The values below are calculated with AM05 in SIESTA 5.4.2 and cover the mean nearest-neighbour distance and maximum zone-centre phonon frequency without LO shift of 19 crystals of space group I4/mmm.

<table>
<tr><th>crystal</th><th>mean nearest-neighbour distance (Å)</th><th>max. phonon at Γ, no LO shift (cm⁻¹)</th></tr>
<tr><td>Li2SiN2</td><td>1.808</td><td>1230</td></tr>
<tr><td>Li2GeN2</td><td>1.867</td><td>924</td></tr>
<tr><td>Na2NiO2</td><td>1.954</td><td>833</td></tr>
<tr><td>SrCu2S2</td><td>2.526</td><td>309</td></tr>
<tr><td>LaPd2P2</td><td>2.528</td><td>403</td></tr>
<tr><td>Cu2PbS2</td><td>2.532</td><td>297</td></tr>
<tr><td>AlRh2</td><td>2.533</td><td>356</td></tr>
<tr><td>AlPt2</td><td>2.590</td><td>358</td></tr>
<tr><td>WSi2</td><td>2.601</td><td>456</td></tr>
<tr><td>NaGa4</td><td>2.684</td><td>257</td></tr>
<tr><td>Ag2SnBr4Cl2</td><td>2.736</td><td>323</td></tr>
<tr><td>SrAl4</td><td>2.774</td><td>383</td></tr>
<tr><td>AlCd2</td><td>2.827</td><td>245</td></tr>
<tr><td>BaAl4</td><td>2.831</td><td>351</td></tr>
<tr><td>CaAl2</td><td>2.909</td><td>274</td></tr>
<tr><td>Hf2Ag</td><td>2.964</td><td>163</td></tr>
<tr><td>Sn5Te4S</td><td>3.043</td><td>178</td></tr>
<tr><td>CaCd2</td><td>3.072</td><td>172</td></tr>
<tr><td>CaLi2</td><td>3.172</td><td>307</td></tr>
</table>

The largest mean nearest-neighbour distance belongs to CaLi2, with 3.172 Å. At the other end, the mean nearest-neighbour distance of Li2SiN2 is smallest, with 1.808 Å. In most cases, the crystal with the higher maximum zone-centre phonon frequency without LO shift has the smaller mean nearest-neighbour distance. SrAl4 departs from this trend: its maximum zone-centre phonon frequency without LO shift is higher than that of Cu2PbS2 (383 cm⁻¹ against 297 cm⁻¹), yet its mean nearest-neighbour distance is larger (2.774 Å against 2.532 Å). The comparison of WSi2 with SrCu2S2 yields another exception. Here WSi2 shows the higher maximum zone-centre phonon frequency without LO shift, 456 cm⁻¹ against 309 cm⁻¹, and nonetheless its mean nearest-neighbour distance is larger, 2.601 Å against 2.526 Å. SrCu2S2 and CaLi2 have nearly the same maximum zone-centre phonon frequency without LO shift (309 cm⁻¹ and 307 cm⁻¹), but their mean nearest-neighbour distance differs clearly (2.526 Å against 3.172 Å).